VASP calculations with PBEsol give the elastic constant C12, elastic constant C33, Young's modulus and transverse speed of sound of the 16 crystals of space group R-3 listed here.

| crystal | C12 (GPa) | C33 (GPa) | Young's modulus (GPa) | transverse speed of sound (km/s) |
|---|---|---|---|---|
| LiBiF6 | −1.96 | 48.5 | 35.3 | 1.8 |
| MgTiSe3 | 44.22 | 99.6 | 71.7 | 2.4 |
| MgTiS3 | 56.98 | 122.0 | 90.4 | 3.4 |
| CaMgC2O6 | 71.41 | 110.8 | 118.8 | 4.0 |
| ZrCdO3 | 157.04 | 173.1 | 124.7 | 2.7 |
| CdTiO3 | 156.23 | 214.2 | 143.1 | 3.0 |
| CaSnO3 | 123.07 | 173.4 | 151.0 | 3.4 |
| ScGaBi2O6 | 96.81 | 180.4 | 166.4 | 2.8 |
| Ca2ScBiO6 | 110.64 | 145.0 | 169.4 | 3.5 |
| Sc2GaInO6 | 132.58 | 201.6 | 174.2 | 3.6 |
| YAlO3 | 158.95 | 276.2 | 186.3 | 3.8 |
| LaMg2TaO6 | 113.86 | 267.1 | 203.4 | 3.6 |
| MgTiO3 | 144.61 | 270.7 | 230.4 | 4.8 |
| Li2TaAsO6 | 57.54 | 306.9 | 283.4 | 4.3 |
| Al2O3 | 127.92 | 338.8 | 324.2 | 5.9 |
| C | 34.07 | 926.3 | 1046.7 | 11.8 |

Extremes of Young's modulus: C at 1046.7 GPa and LiBiF6 at 35.3 GPa. Where the Young's modulus is higher, the elastic constant C33 is usually higher too. The trend does not hold for Ca2ScBiO6 and CdTiO3: with a higher Young's modulus (169.4 GPa against 143.1 GPa), Ca2ScBiO6 has a lower elastic constant C33 (145.0 GPa against 214.2 GPa). Along MgTiO3 230.4 GPa, MgTiS3 90.4 GPa, MgTiSe3 71.7 GPa, each step down the group reduces the Young's modulus.